Calculations with r2SCAN in VASP provided the maximum gap near the Fermi level, maximum shift of a host atom, defect formation energy and outward shift of the neighbours of 10 point defects in crystals that contain zinc, which are presented in the following table.

| crystal | crystal structure | defect | max. gap near the Fermi level (eV) | max. shift of a host atom (Å) | defect formation energy (eV) | mean outward shift of neighbours (Å) |
|---|---|---|---|---|---|---|
| Zn4Te3Se | Amm2 | Te vacancy (site 2 of 2), cell of 31 atoms | 1.22 | 1.3 | 3.32 | −0.203 |
| Zn6Te5Se | P31m | Te vacancy (site 1 of 2), cell of 35 atoms | 1.37 | 0.8 | 3.57 | −0.337 |
| Zn2CdS3 | P3m1 | S vacancy (next to 3 Cd and 1 Zn), cell of 23 atoms | 1.96 | 0.5 | 2.35 | −0.258 |
| Na2Zn2O3 | P2_1/c | O vacancy (3-fold site), cell of 27 atoms | 2.04 | 0.4 | 4.03 | −0.289 |
| ZnHgS2 | R3m | Hg-on-Zn antisite, cell of 28 atoms | 0.69 | 0.2 | 1.45 | 0.191 |
| MgZn2Cd3O6 | P3m1 | Cd-on-Mg antisite, cell of 48 atoms | 0.37 | 0.2 | 3.35 | 0.177 |
| ZnCdO2 | P3m1 | Cd-on-Zn antisite (site 2 of 2), cell of 32 atoms | 0.20 | 0.2 | 0.88 | 0.169 |
| ZnCr2Se4 | spinel | Cr vacancy, cell of 27 atoms | 0.23 | 0.1 | 4.25 | 0.040 |
| Zn4GeSnO8 | F-43m | Sn-on-Zn antisite, cell of 28 atoms | 0.91 | 0.1 | 2.78 | −0.005 |
| MgZn5O6 | P3m1 | Mg-on-Zn antisite (site 5 of 5), cell of 36 atoms | 1.58 | 0.0 | −2.55 | −0.015 |

In the majority of cases, the crystals of larger maximum gap near the Fermi level are those of smaller outward shift of the neighbours. One departure from the trend concerns the S vacancy in Zn2CdS3 and the Te vacancy in Zn6Te5Se. With 1.96 eV against 1.37 eV, the S vacancy in Zn2CdS3 has the larger maximum gap near the Fermi level, but its outward shift of the neighbours (−0.258 Å) is larger than that of the Te vacancy in Zn6Te5Se (−0.337 Å). Of all entries, the O vacancy in Na2Zn2O3 has the largest maximum gap near the Fermi level and the Cd-on-Zn antisite in ZnCdO2 the smallest maximum gap near the Fermi level, at 2.04 eV and 0.20 eV respectively. Defect energies are given for neutral defects, taking the pure elements as the source and sink of exchanged atoms.